Below are the maximum atomic spin moment and gap between filled and empty levels of 7 bismuth-doped crystals that contain oxygen. All values were calculated at the PBE level with CP2K.

```
crystal	crystal structure	defect	max. spin moment of an atom (μB)	gap between filled and empty levels (eV)
TiSnPb2O6	P4mm	Bi-doped, cell of 40 atoms	0.3	0.000
HgWTeO6	P-42_1m	Bi-doped, cell of 36 atoms	0.1	0.000
Si3GeO8	P2/m	Bi-doped, cell of 48 atoms	0.4	0.296
SiO2	C2/c	Bi-doped, cell of 36 atoms	0.2	0.567
ZrO2	P4_2/nmc	Bi-doped, cell of 24 atoms	0.2	0.256
ZrHfO4	P-4m2	Bi-doped, cell of 24 atoms	0.2	0.286
TiMn2SnO6	R3	Bi-doped, cell of 40 atoms	4.8	0.024
```

The maximum atomic spin moment does not follow the gap between filled and empty levels in any recognisable pattern here.